The data set covers 7 point defects in crystals that contain calcium. For each of them the table gives the maximum atomic spin moment and maximum gap near the Fermi level, calculated with PBEsol in VASP 6.6.1. I took the crystal structures as relaxed with PBE and did not relax them again.

| crystal | crystal structure | defect | max. spin moment of an atom (μB) | max. gap near the Fermi level (eV) |
|---|---|---|---|---|
| CaZnF4 | I4_1/a | Ca vacancy, cell of 23 atoms | 0.206 | 5.062 |
| CaAlF5 | C2/c | Pb-doped, cell of 28 atoms | 0.304 | 4.494 |
| Ca2WMoO8 | I-4 | Y-doped, cell of 24 atoms | 0.317 | 3.358 |
| Rb2CaSnCl6 | R3 | Rb vacancy (site 1 of 2), cell of 29 atoms | 0.299 | 3.005 |
| CaZrNb2O8 | C2 | Nb vacancy (site 1 of 2), cell of 23 atoms | 0.852 | 2.113 |
| CaPdBr6 | R-3 | Ir-doped, cell of 32 atoms | 0.431 | 0.416 |
| CaMgC4 | Cm | C vacancy (site 4 of 4), cell of 23 atoms | 0.732 | 0.384 |

I find the largest maximum gap near the Fermi level for the Ca vacancy in CaZnF4 (5.062 eV) and the smallest maximum gap near the Fermi level for the C vacancy in CaMgC4 (0.384 eV). I see a tendency for crystals with a larger maximum gap near the Fermi level to have a smaller maximum atomic spin moment, with some exceptions. Compare Pb-doped CaAlF5 with the Rb vacancy in Rb2CaSnCl6. With 4.494 eV against 3.005 eV, Pb-doped CaAlF5 has a larger maximum gap near the Fermi level, yet its maximum atomic spin moment of 0.304 μB is larger than the 0.299 μB of the Rb vacancy in Rb2CaSnCl6.